This table collects our PBEsol results for the mean nearest-neighbour distance and work function of 12 films with (001) faces. We run all calculations in GPAW 26.7.0.

| crystal | crystal structure | film | mean nearest-neighbour distance (Å) | work function (eV) |
|---|---|---|---|---|
| CoWB(001) | Pnma | 9.8 Å | 2.139 | 4.29 |
| CuS2(001) | Pa-3 | 5.7 Å | 2.157 | 5.33 |
| Ta2NbC3(001) | Immm | 18.9 Å | 2.187 | 4.26 |
| CuP2(001) | P2_1/c | 10.3 Å | 2.215 | 5.27 |
| AlCoRu(001) | Cmcm | 6.4 Å | 2.436 | 4.83 |
| Co(001) | fcc | 19.0 Å | 2.441 | 4.80 |
| CoNi2CuPt(001) | – | 12 Å, Pt at the surface | 2.444 | 5.49 |
| MnGa(001) | P2_13 | 9.4 Å | 2.459 | 4.33 |
| WSiGe(001) | Cmcm | 4.6 Å | 2.562 | 4.70 |
| Rh3Te4(001) | C2/m | 11.8 Å | 2.580 | 4.76 |
| GePbBi2(001) | – | 13 Å, Ge at the surface | 2.932 | 4.41 |
| CdPbBi2(001) | – | 13 Å, Cd at the surface | 3.025 | 4.29 |

CdPbBi2(001) has the largest mean nearest-neighbour distance in the table, 3.025 Å, and CoWB(001) has the smallest mean nearest-neighbour distance, 2.139 Å. For these crystals, the work function tells us little about the mean nearest-neighbour distance: the two show no clear relation. We find nearly the same work function for MnGa(001) and CdPbBi2(001), 4.33 eV and 4.29 eV, while their values of mean nearest-neighbour distance, 2.459 Å and 3.025 Å, differ clearly.